## Results for crystals of space group P-3m1 that contain selenium: calculated formation energy and volume per atom

The table below lists the formation energy and volume per atom of 10 crystals of space group P-3m1 that contain selenium, calculated with PET-MAD-S 1.6 in UPET 0.3.1. The mean atomic mass requires no calculation of the kind reported here, since it is fixed by the chemical formula.

\begin{tabular}{lrrr}
\hline
crystal & formation energy (eV/atom) & volume per atom (Å³) & mean atomic mass (u) \\
\hline
Cd2TeSe & -0.5211 & 25.483 & 107.8 \\
Bi2Se & -0.2172 & 31.737 & 165.6 \\
ZnPb2Se3 & -0.5993 & 25.555 & 119.4 \\
Ge3SeS2 & -0.1554 & 20.735 & 60.2 \\
Sn3SeS2 & -0.4191 & 25.604 & 83.2 \\
As3Se2S & 0.2384 & 20.502 & 69.1 \\
Ge2SnSe3 & -0.2214 & 24.029 & 83.5 \\
Sn2PbSe3 & -0.5064 & 28.205 & 113.6 \\
Hg3Se2S & -0.0974 & 22.989 & 132.0 \\
Hg3Te2Se & -0.0703 & 26.879 & 156.0 \\
\hline
\end{tabular}

Among the crystals in the table, Bi2Se has the largest volume per atom, at 31.737 Å³, and As3Se2S has the smallest volume per atom, at 20.502 Å³. The data suggest a general tendency: where the mean atomic mass is higher, the volume per atom is usually larger too. One departure from the trend concerns Hg3Se2S and Sn3SeS2. With 132.0 u against 83.2 u, Hg3Se2S has the higher mean atomic mass, but its volume per atom (22.989 Å³) is smaller than that of Sn3SeS2 (25.604 Å³). The 4 crystals that contain sulfur have a mean volume per atom of 22.457 Å³, compared with 26.981 Å³ for the remaining ones.